## Calculated formation energy, maximum atomic spin moment and volume per atom of crystals that contain zinc

The formation energy, maximum atomic spin moment and volume per atom of 19 crystals that contain zinc were calculated with PBE+U in VASP, and the results are collected in the following table. Unlike the other columns, the mean atomic mass is determined by the formula alone and was not calculated. Calculations such as these cannot establish that every crystal listed can be made. Some of them exist only on paper.

```
crystal,structure,formation energy (eV/atom),max. spin moment of an atom (μB),volume per atom (Å³),mean atomic mass (u)
Gd2Zn2CuRh,Pnma,-0.476,6.97,19.5,102.0
CsGdZnTe3,P2_1/m,-1.312,6.88,38.3,123.1
RbGdZnF6,P2_1/m,-3.506,6.84,16.4,46.9
Eu2Zn3Ge,Pmc2_1,-0.392,6.74,23.0,95.4
Eu2ZnB6O12,R-3,-2.883,6.74,11.2,29.8
Eu2Zn6Ge3,P-62m,-0.340,6.73,20.1,83.1
Cs4Mn3ZnF12,R-3m,-2.941,4.67,17.9,49.5
Zn3CrFe8O16,C222,-1.740,4.30,11.2,34.0
MnZn2Cr3O8,C2/m,-2.186,3.88,10.9,33.5
Mn2ZnO4,Fddd,-1.982,3.85,11.3,34.2
NaZn3FeF9,P-6c2,-2.593,3.79,14.7,31.9
ZnCdFeF6,Cc,-2.549,3.78,13.6,38.6
MnZn2Bi2O8,P2_1/c,-1.502,3.25,14.4,56.3
K4ZnCo3F12,Cmmm,-2.688,2.79,14.0,31.3
ZnCoGeO4,Pnma,-1.767,2.74,11.5,37.3
Nb2Zn2Co2O9,P-3c1,-2.223,2.72,11.4,38.6
VZnInO4,P222_1,-2.116,1.89,12.2,42.2
V8ZnCu3O16,C2,-2.136,1.85,11.1,32.8
ZnNiSi2O6,C2/c,-2.554,1.81,11.2,27.6
```

- CsGdZnTe3 and MnZn2Cr3O8 mark the two ends of the volume per atom range, at 38.3 Å³ and 10.9 Å³ respectively.
- A larger volume per atom is, for most entries, accompanied by a higher mean atomic mass.
- This does not apply to every pair. NaZn3FeF9 has a larger volume per atom than Nb2Zn2Co2O9 (14.7 Å³ and 11.4 Å³) and nevertheless a lower mean atomic mass (31.9 u and 38.6 u).